This table holds 9 sheets that contain tellurium. The mean nearest-neighbour distance and layer spacing shown for each were calculated with PBE+D3(BJ) in GPAW 26.7.0.

| crystal | form | mean nearest-neighbour distance (Å) | layer spacing (Å) |
|---|---|---|---|
| YTe3 | 2 layers | 3.0945 | 12.59 |
| BiSbTe2Se | turned 180°, Te over Se | 3.0069 | 10.05 |
| Sb2Te2Se | 3 layers | 2.9475 | 9.76 |
| SbAsTe2Se | 2 layers | 2.8773 | 9.63 |
| In4Te3S3 | 2 layers | 2.6128 | 9.56 |
| InBiTeSe2 | 2 layers | 2.8762 | 9.51 |
| GaInTe2 | turned 180°, Te over a hollow | 2.6918 | 8.43 |
| Al2TeSe | 3 layers | 2.5491 | 8.33 |
| ZrTe2 | parallel, Te over Te | 2.8868 | 7.37 |

The layer spacing ranges from 7.37 Å for ZrTe2 up to 12.59 Å for YTe3. I see a tendency for layer spacing and mean nearest-neighbour distance to go up together, with some exceptions. Compare In4Te3S3 with ZrTe2: with layer spacing values of 9.56 Å and 7.37 Å, the layer spacing of In4Te3S3 is larger. Its mean nearest-neighbour distance, however, is smaller, at 2.6128 Å against 2.8868 Å.